### Sheets that contain sulfur: work function and density of states near the Fermi level

The work function and density of states near the Fermi level in this table came from revPBE calculations run in Quantum ESPRESSO, one for each of the 6 sheets that contain sulfur. The structures we used had already been relaxed with PBE, a different method from the one used here.

```
crystal  work function (eV)  DOS within 0.2 eV of the Fermi level (states/eV per atom)
TaNbS4                 5.90                                                        0.8
VWS4                   5.76                                                        0.5
NbVS4                  5.84                                                        0.5
NbWS4                  5.81                                                        0.4
TaWS4                  5.74                                                        0.4
NbRuS4                 4.96                                                        0.3
```

On the whole, work function and density of states near the Fermi level moved together here. Where the work function was larger, the density of states near the Fermi level was mostly higher. An exception we marked was NbWS4. Its work function of 5.81 eV was larger than the 5.76 eV of VWS4, but its density of states near the Fermi level of 0.4 states/eV per atom came out lower than the 0.5 states/eV per atom of VWS4. TaNbS4 stood out with the highest density of states near the Fermi level of the set, 0.8 states/eV per atom, and NbRuS4 with the lowest density of states near the Fermi level, 0.3 states/eV per atom.